Shear modulus and volume per atom of crystals of space group Imm2

Here you will find 14 crystals of space group Imm2, each with its shear modulus and volume per atom. None of these values are measured. They come from PET-OMat-S calculations run in UPET.

```
crystal,shear modulus (GPa),volume per atom (Å³)
Hf2TiNb2C2N3,144.9,11.30
Si7GeC6,142.4,11.59
ZrHf2Ti2N5,140.6,11.02
AlWN2,136.8,9.64
HfTiVN3,127.2,10.21
Al4W4BiSb3,107.9,17.78
CoNiPt,92.2,12.57
Ti3Al8Mo,62.8,15.73
Ge9C,48.4,21.09
Al3AsP2,44.0,21.71
Al2GaSbP2,37.1,23.65
AlGa4SbAs4,36.0,24.94
Al4In4Bi4As3P,20.2,30.82
Cs2MnFeS4,6.5,29.58
```

Hf2TiNb2C2N3 has the highest shear modulus in the table, at 144.9 GPa. The lowest shear modulus belongs to Cs2MnFeS4, at 6.5 GPa. As a rule, the volume per atom is smaller where the shear modulus is higher. This is a tendency, not a strict law. Hf2TiNb2C2N3 and AlWN2 are an example where the tendency fails: the shear modulus of Hf2TiNb2C2N3 is higher (144.9 GPa against 136.8 GPa), and still its volume per atom, 11.30 Å³, is larger than the 9.64 Å³ found for AlWN2. If you separate the 4 crystals that contain nitrogen from the others, their mean shear modulus is 137.4 GPa, against 59.8 GPa for the remainder.

Calculations of this kind do not tell us whether all of these crystals can actually be made. Some of them exist only on paper.